The table below gives the density of states near the Fermi level, change in volume per atom and distance to the site's neighbours of 16 point defects in crystals that contain copper. All values come from r2SCAN calculations carried out in VASP.

| crystal | crystal structure | defect | DOS within 0.4 eV of the Fermi level (states/eV per atom) | change in volume (%) | mean distance to neighbours (Å) |
|---|---|---|---|---|---|
| Al2Cu | I4/mcm | 25% Nb | 0.4 | 8.0 | 2.689 |
| CuPd | CsCl type | 12.5% Pt | 0.8 | 2.2 | 2.651 |
| NiCu9 | P-6m2 | 3.7% Ag | 0.4 | 1.9 | 2.585 |
| CuSnPF | P4/mmm | 25% Ag | 0.1 | 1.7 | 2.382 |
| YCuAs2 | P4/nmm | Sn-doped, cell of 32 atoms | 0.3 | 1.5 | 2.593 |
| CuPd2Sn | P4/mmm | 25% Pb | 0.4 | 1.5 | 2.843 |
| Cu2Sb | P4/nmm | 25% Pb | 0.3 | 1.4 | 2.812 |
| CuAsS | Pnma | 12.5% Zn | 0.1 | 1.3 | 2.388 |
| Al4CuRu | R-3m | 25% Zn | 0.4 | 1.1 | 2.588 |
| Al6CuPt | P4/mmm | Ga-doped, cell of 32 atoms | 0.3 | 0.2 | 2.852 |
| Cu3AsS4 | P-43m | P-doped, cell of 32 atoms | 0.4 | -0.1 | 2.240 |
| ZnCu | CsCl type | 6.25% Li | 0.2 | -0.2 | 2.540 |
| Cu3Sn | P6_3/mmc | Cd-doped, cell of 24 atoms | 0.3 | -0.5 | 2.738 |
| CuO | zinc blende | 12.5% N | 1.0 | -0.8 | 1.846 |
| LaCu5 | P6/mmm | 25% Hf | 0.6 | -3.6 | 3.065 |
| SrCuSb | P6_3/mmc | 25% Lu | 0.3 | -5.4 | 3.083 |

Al2Cu with 25% Nb shows the largest change in volume per atom in the table (8.0 %), while SrCuSb with 25% Lu shows the smallest (-5.4 %). We find no clear connection between the change in volume per atom and the distance to the site's neighbours of these crystals. If we separate the 3 crystals that contain aluminium from the rest, their mean change in volume per atom is 3.1 %, against 0.1 % for the remainder.